We calculated the substitution energy and maximum gap near the Fermi level of 8 point defects in crystals that contain aluminium with PBE. The calculations used VASP. The table gives the results.

| crystal | crystal structure | defect | substitution energy (eV) | max. gap near the Fermi level (eV) |
|---|---|---|---|---|
| Al2GaInO6 | R3 | Sc-doped, cell of 40 atoms | −3.95 | 3.05 |
| AlGa3O6 | R3 | Cd-doped, cell of 40 atoms | 7.29 | 2.30 |
| NbAlO4 | Cmmm | Ti-doped, +2% biaxial strain in the (001) plane, cell of 24 atoms | 0.81 | 1.52 |
| AlGaCdS4 | P2 | Bi-doped, cell of 28 atoms | 2.32 | 1.28 |
| ScAlN2 | C2/m | Ge-doped, cell of 24 atoms | 3.85 | 0.89 |
| AlCuGe2P4 | I-4 | Zn-doped, cell of 32 atoms | 0.87 | 0.75 |
| AlGa2As3 | I-4m2 | Si-doped, cell of 30 atoms | 1.41 | 0.51 |
| Al4SbAsP2 | Pm | Sn-doped, cell of 32 atoms | 2.03 | 0.34 |

In this table, substitution energy and maximum gap near the Fermi level show no clear relation. For substitution energy, Cd-doped AlGa3O6 stands at the top with 7.29 eV. Sc-doped Al2GaInO6 stands at the bottom with −3.95 eV.